### Crystals of three elements compared by minimum direct gaps

For 12 crystals of three elements, the minimum direct gaps were calculated with PBEsol using CP2K 2026.2, and the results are collected below. All calculations start from structures that had already been relaxed with r2SCAN. The mean atomic mass in the table is not a calculated result. It follows directly from the formula.

```
crystal          minimum direct gap (eV)  mean atomic mass (u)
CuBSe2 (I-42d)                      1.29                 58.07
LuInO3 (R-3c)                       1.32                 67.56
Si3Sn3N8 (C2)                       1.48                 39.46
NbAlO4 (P-4m2)                      2.13                 30.65
Hf2N2O (Cc)                         2.41                 80.20
TaNbO5 (Pm)                         2.48                 50.55
ScTaO4 (I4_1md)                     3.39                 48.32
CdCO3 (R-3c)                        3.62                 34.48
Li2CN2 (I4/mmm)                     3.69                 10.78
TiGeO4 (P6_3mc)                     4.29                 30.75
LaLuO3 (Pnma)                       4.45                 72.38
SrHfO3 (R-3)                        4.64                 62.82
```

SrHfO3 has the largest minimum direct gap in the table, at 4.64 eV, and CuBSe2 the smallest, at 1.29 eV. The mean atomic mass does not follow the minimum direct gap in any clear way here.